## Results for crystals of space group P-4m2: basal-plane lattice thermal conductivity at 300 K, Debye temperature, estimated Vickers hardness and elastic constant C12

Calculated basal-plane lattice thermal conductivity at 300 K, Debye temperature, estimated Vickers hardness and elastic constant C12 for 6 crystals of space group P-4m2 are tabulated here. Method: PET-OMat-S, program: UPET 0.3.1.

\begin{tabular}{lrrrr}
\hline
crystal & basal-plane lattice thermal conductivity at 300 K (W/(m K)) & elastic Debye temperature (K) & estimated Vickers hardness (GPa) & C12 (GPa) \\
\hline
Si7Ge & 71 & 560 & 8.9 & 27 \\
Al3AsP2 & 47 & 472 & 6.6 & 30 \\
SiC3 & 197 & 1399 & 37.0 & 17 \\
In3AsP2 & 31 & 270 & 4.4 & 22 \\
GaAlP2 & 48 & 470 & 7.3 & 27 \\
B2SbP & 195 & 606 & 15.2 & 32 \\
\hline
\end{tabular}

Where the Debye temperature is higher, the estimated Vickers hardness is higher in most cases. Al3AsP2 and GaAlP2 run against this: Al3AsP2 has the higher Debye temperature (472 K against 470 K), yet its estimated Vickers hardness is lower, 6.6 GPa against 7.3 GPa. Of all entries, SiC3 has the highest Debye temperature at 1399 K, while In3AsP2 has the lowest at 270 K.